Calculated mean nearest-neighbour distance and density of crystals of space group P222_1

Listed are 11 crystals of space group P222_1 together with their mean nearest-neighbour distance and density. The numbers come from calculations with PET-OMat-S, run in UPET. Unlike the other columns, the mean atomic mass comes from the formula alone and needs no calculation.

\begin{tabular}{lrrr}
\hline
crystal & mean nearest-neighbour distance (Å) & mean atomic mass (u) & density (g/cm³) \\
\hline
BPC2 & 1.7131 & 16 & 3.3 \\
AlInSbAs & 2.6167 & 85 & 4.7 \\
InBAsP & 2.2186 & 58 & 5.0 \\
MgZnCd2Te4 & 2.7662 & 103 & 5.0 \\
GaInSbAs & 2.6258 & 95 & 5.3 \\
AlGaIn2N4 & 1.9967 & 48 & 5.9 \\
InTlCu2Se4 & 2.5004 & 95 & 6.1 \\
CdHgSeS & 2.6166 & 106 & 6.2 \\
AlGa2InSb4 & 2.9034 & 96 & 6.3 \\
CdHgTeSe & 2.7522 & 130 & 6.4 \\
TaNbMoSi6 & 2.5621 & 60 & 6.9 \\
\hline
\end{tabular}

There is a general tendency for a higher mean atomic mass to go with a larger mean nearest-neighbour distance. Do not expect it to hold for every pair. CdHgSeS runs against this trend. Its mean atomic mass is higher than that of GaInSbAs (106 u against 95 u), yet its mean nearest-neighbour distance is smaller (2.6166 Å against 2.6258 Å). A further case is CdHgTeSe compared with AlGa2InSb4: CdHgTeSe has a higher mean atomic mass, 130 u against 96 u, but a mean nearest-neighbour distance that is smaller, 2.7522 Å against 2.9034 Å. At 2.9034 Å, AlGa2InSb4 tops the table in mean nearest-neighbour distance, while BPC2 sits at the bottom with 1.7131 Å.